**Crystals that contain zirconium and their calculated elastic constant C12, elastic constant C13, elastic constant C33 and density**

Listed below are the calculated elastic constant C12, elastic constant C13, elastic constant C33 and density of 15 crystals that contain zirconium. The calculations were done with PET-OMat-S in UPET 0.3.1.

```
crystal      structure  C12 (GPa)  C13 (GPa)  C33 (GPa)  density (g/cm³)
ZrHf2C2N          P3m1     123.42      129.7        443           10.825
Zr2RuC        P6_3/mmc     106.37      103.1        329            7.777
ZrTi3MoN5          R3m     167.17      214.7        397            6.532
Zr12MnNiTe4      P-62m      76.27       84.6        130            7.412
Zr2Hf3N5          R-3m     148.51      175.6        382           11.046
Zr2NbCN2         P-3m1     143.43      165.1        401            7.253
ZrTaC2          P4/mmm     180.04      114.7        582           10.224
ZrHfTaN3         P-3m1     176.12      218.8        366           11.860
ZrHf2MoN4         P3m1     115.73      185.0        481           10.583
Zr2NCl           P-6m2      90.55       29.8        229            6.271
Cs2BaZrS4        P-3m1      23.08       13.5         46            4.092
Zr2FeRuSe2         R3m      70.62       66.9        225            7.723
Zr2Hf2NbN5        R-3m     152.78      183.6        374            9.941
ZrHfN2             R3m     129.13      118.9        301            8.204
Zr4AlInC2        P-6m2      66.93       52.0        222            6.136
```

Of all entries, ZrHfTaN3 shows the highest density, at 11.860 g/cm³, while Cs2BaZrS4 shows the lowest density, at 4.092 g/cm³. Looking down the table, one sees that the elastic constant C13 mostly follows the density: crystals with a higher density usually have a higher elastic constant C13. ZrTaC2 is an exception to this trend: its density is higher than that of ZrTi3MoN5 (10.224 g/cm³ against 6.532 g/cm³), yet its elastic constant C13 is lower (114.7 GPa against 214.7 GPa).